### Results for crystals of space group R3m that contain carbon: formation energy and density of states near the Fermi level

Each of the 8 crystals of space group R3m that contain carbon in the table was calculated with PBE in Quantum ESPRESSO, and the rows give the resulting formation energy and density of states near the Fermi level.

```
crystal     formation energy (eV/atom)  DOS within 0.2 eV of the Fermi level (states/eV per atom)
Ge2Pb5C3                          1.06                                                      0.258
Si4Ge4PbC                         0.40                                                      0.236
Si3Sn2C3                          0.39                                                      0.215
MoSiC2                            0.25                                                      0.401
Al4GeC2                           0.12                                                      0.274
Ti2MoSi2C5                       -0.02                                                      0.356
ZrVCN                            -0.99                                                      0.462
Hf2Ti3C2N3                       -1.40                                                      0.276
```

The formation energy spans from -1.40 eV/atom for Hf2Ti3C2N3 to 1.06 eV/atom for Ge2Pb5C3. The formation energy and the density of states near the Fermi level move mostly in opposite directions: a higher formation energy usually goes with a lower density of states near the Fermi level.

Compare Ge2Pb5C3 with Si3Sn2C3: although Ge2Pb5C3 has the higher formation energy, 1.06 eV/atom as opposed to 0.39 eV/atom, its density of states near the Fermi level (0.258 states/eV per atom) is higher than that of Si3Sn2C3 (0.215 states/eV per atom). A further exception is MoSiC2: its formation energy of 0.25 eV/atom is higher than that of Hf2Ti3C2N3 (-1.40 eV/atom), yet its density of states near the Fermi level of 0.401 states/eV per atom is higher than that of Hf2Ti3C2N3, which is 0.276 states/eV per atom. A mean formation energy of 0.53 eV/atom is found for the 3 crystals that contain germanium, compared with -0.35 eV/atom for all others.